This table collects calculated Debye temperature and shear modulus for 7 crystals with the hcp structure, obtained with PBE in SIESTA.

| crystal | elastic Debye temperature (K) | shear modulus (GPa) |
|---|---|---|
| Na | 197.09 | 4.04 |
| Cd | 104.75 | 6.36 |
| Li | 424.33 | 6.95 |
| Au | 165.04 | 29.75 |
| Ir | 342.34 | 137.87 |
| Be | 1529.59 | 166.92 |
| Ru | 550.84 | 194.49 |

As a tendency, the Debye temperature increases with the shear modulus, so crystals with a higher shear modulus mostly show a higher Debye temperature. The tendency does not hold for Cd and Na. Although the shear modulus of Cd is higher (6.36 GPa against 4.04 GPa), its Debye temperature is lower (104.75 K against 197.09 K).